For 12 crystals with the Heusler structure, density, volume per atom and density of states near the Fermi level were calculated with r2SCAN in VASP, and the table gives the results. The mean atomic mass column follows directly from each formula.

```
crystal  density (g/cm³)  volume per atom (Å³)  mean atomic mass (u)  DOS within 0.2 eV of the Fermi level (states/eV per atom)
LiPd2Sn              9.0                15.604                 84.62                                                       0.38
LuInCu2             10.1                17.177                104.22                                                       0.31
LiPt2Sn             13.7                15.634                128.95                                                       0.41
LiNi2Sn              7.7                13.148                 60.76                                                       0.60
TiZnNi2              7.8                12.297                 57.66                                                       0.70
LiGaAg2              7.8                15.618                 73.10                                                       0.26
Li2AlAg              4.1                15.130                 37.18                                                       0.29
TiAlCu2              6.3                13.385                 50.49                                                       0.41
Ni2WSn              12.5                13.968                104.98                                                       1.01
ZnNi2Ge              9.0                11.821                 63.85                                                       0.44
ScHgPd2             10.9                17.484                114.60                                                       0.56
FeCoPd2             10.0                13.561                 81.90                                                       1.67
```

ScHgPd2 has the largest volume per atom in the table, 17.484 Å³. The smallest belongs to ZnNi2Ge, with 11.821 Å³. Where the mean atomic mass is higher, the volume per atom is mostly larger too. An exception is ZnNi2Ge. Its mean atomic mass, 63.85 u, is higher than that of Li2AlAg, 37.18 u, but its volume per atom, 11.821 Å³, is smaller than the 15.130 Å³ of Li2AlAg.